### Crystals that contain tantalum and their density of states near the Fermi level and Fermi velocity

Below are 6 crystals that contain tantalum. We calculated their density of states near the Fermi level and Fermi velocity with LDA, using PySCF. The crystal structures were relaxed beforehand with another method, PBEsol. Note the difference: the mean atomic mass is not computed. It is fixed by the formula.

```
crystal  structure  mean atomic mass (u)  DOS within 0.2 eV of the Fermi level (states/eV per atom)  mean Fermi velocity (×10⁵ m/s)
HfTaN2       P-3m1                 96.86                                                      0.379                           5.434
TaVGe2        Pmm2                 94.29                                                      0.513                           4.435
ZrTaGe2       Pmm2                104.36                                                      0.459                           5.877
TaNbN2       P-3m1                 75.47                                                      0.260                           4.743
ZrTaN2       P-3m1                 75.05                                                      0.404                           5.173
TaNbMo2    Heusler                116.44                                                      0.580                           8.110
```

TaVGe2 has the lowest Fermi velocity of all entries. TaNbMo2 has the highest Fermi velocity. As a rule, a higher mean atomic mass comes with a higher Fermi velocity. There may be exceptions. The trend is not strict. For TaVGe2 the mean atomic mass is 94.29 u, for ZrTaN2 it is 75.05 u. So TaVGe2 has the higher mean atomic mass. But the Fermi velocity of TaVGe2 (4.435 ×10⁵ m/s) is lower than that of ZrTaN2 (5.173 ×10⁵ m/s).